# Results for films with (010) faces: ionisation energy and band gap

Listed below are the ionisation energy and band gap of 9 films with (010) faces. The numbers come from calculations with vdW-DF-cx as the method and SIESTA 5.4.2 as the code. The geometries come from a prior relaxation with PBE, a method other than the one used for the properties.

\begin{tabular}{lrrrr}
\hline
crystal & crystal structure & film & ionisation energy (eV) & band gap (eV) \\
\hline
Sc5InN6(010) & Cmmm & 20.5 Å & 3.8 & 0.34 \\
RbKLa2Te4(010) & C2/m & 7.1 Å & 3.9 & 1.14 \\
Ga2SbAs(010) & Pmc2\_1 & 14.6 Å & 4.4 & 0.24 \\
GaIn3Sb4(010) & Cm & 4.6 Å & 4.8 & 1.10 \\
TaAlN2O(010) & Cc & 12.2 Å & 5.0 & 1.40 \\
Ta2O5(010) & Cmmm & 13.1 Å & 5.5 & 0.82 \\
Cd5Se2S3(010) & Cm & 8.5 Å & 5.8 & 1.67 \\
MgZn4CdO6(010) & Cm & 10.0 Å & 6.4 & 1.45 \\
Si2N2O(010) & Cmc2\_1 & 11.1 Å & 6.6 & 2.97 \\
\hline
\end{tabular}

In most pairs of crystals, the one with the larger band gap also has the higher ionisation energy. RbKLa2Te4(010) and Ta2O5(010) go against this tendency: RbKLa2Te4(010) has the larger band gap (1.14 eV against 0.82 eV), yet its ionisation energy is lower, 3.9 eV against 5.5 eV. If only the 4 crystals that contain oxygen are taken, the mean ionisation energy is 5.9 eV. For the crystals that remain it is 4.5 eV. In the ionisation energy column, the top value is found for Si2N2O(010) and the bottom value for Sc5InN6(010), 6.6 eV and 3.8 eV respectively.